For 13 crystals that contain iridium we calculated density of states near the Fermi level, formation energy and mean nearest-neighbour distance with optB88-vdW, using VASP 6.6.1, and collected the results in the table.

| crystal | DOS within 0.2 eV of the Fermi level (states/eV per atom) | formation energy (eV/atom) | mean nearest-neighbour distance (Å) |
|---|---|---|---|
| LiIr2Sn (Heusler) | 0.275 | -0.30 | 2.70 |
| Al2CuIr (P4/mmm) | 0.276 | -0.58 | 2.59 |
| NiIrSi2 (Pmm2) | 0.300 | -0.41 | 2.38 |
| TaIr3 (P6_3/mmc) | 0.393 | -0.68 | 2.76 |
| Ta3Ir (Pm-3n) | 0.442 | -0.48 | 2.66 |
| Al4CoNi2Ir (Pmmm) | 0.454 | -0.72 | 2.50 |
| GaIr (Pnma) | 0.516 | -0.28 | 2.57 |
| In2CuIr (P4/mmm) | 0.533 | 0.06 | 2.83 |
| IrMo (Pmma) | 0.705 | -0.35 | 2.73 |
| TiIr3 (Cu3Au type) | 0.731 | -0.75 | 2.75 |
| Cu2Ir (CdI2 type) | 0.737 | 0.06 | 2.58 |
| CuAgRhIr (P3m1) | 0.981 | 0.14 | 2.68 |
| Cu2PtIr (R3m) | 0.990 | 0.04 | 2.60 |

Of all entries, In2CuIr has the largest mean nearest-neighbour distance (2.83 Å) and NiIrSi2 the smallest mean nearest-neighbour distance (2.38 Å). Knowing the density of states near the Fermi level of a crystal in this table tells little about its mean nearest-neighbour distance.